## Crystals that contain strontium: maximum zone-centre phonon frequency without LO shift, minimum optical phonon frequency and mean nearest-neighbour distance

The table lists 9 crystals that contain strontium with their maximum zone-centre phonon frequency without LO shift, minimum optical phonon frequency and mean nearest-neighbour distance. All values were calculated with PET-OMAD-S in UPET.

| crystal | structure | max. phonon at Γ, no LO shift (cm⁻¹) | min. optical phonon at Γ (cm⁻¹) | mean nearest-neighbour distance (Å) |
|---|---|---|---|---|
| Sr2CdHg4Sn | R-3m | 125.34 | 28.18 | 3.144 |
| SrAl2 | cubic Laves | 285.58 | 127.20 | 3.063 |
| SrCd2As2 | P-3m1 | 166.81 | 61.01 | 2.795 |
| Sr2TiNbSe6 | P-3m1 | 292.09 | -64.13 | 2.722 |
| Sr6SeCN2 | P4/mmm | 487.86 | -159.47 | 2.675 |
| SrTaP2I | Ima2 | 499.22 | -59.31 | 2.611 |
| SrCaSn2O6 | P4/mmm | 802.49 | -205.25 | 2.185 |
| SrNbO3 | cubic perovskite | 611.79 | 77.77 | 2.177 |
| BaSr2TiCrO8 | R3m | 955.43 | -106.77 | 1.892 |

- A higher maximum zone-centre phonon frequency without LO shift tends to go with a smaller mean nearest-neighbour distance. The rule does not hold for every pair.
- SrAl2 and SrCd2As2 go against this tendency. SrAl2 has the higher maximum zone-centre phonon frequency without LO shift of the two (285.58 cm⁻¹ against 166.81 cm⁻¹). Yet its mean nearest-neighbour distance is larger (3.063 Å against 2.795 Å).
- The largest mean nearest-neighbour distance in the table belongs to Sr2CdHg4Sn, at 3.144 Å. The smallest belongs to BaSr2TiCrO8, at 1.892 Å.

Negative entries in the phonon table denote imaginary frequencies. An imaginary frequency shows that the structure is not stable in this form.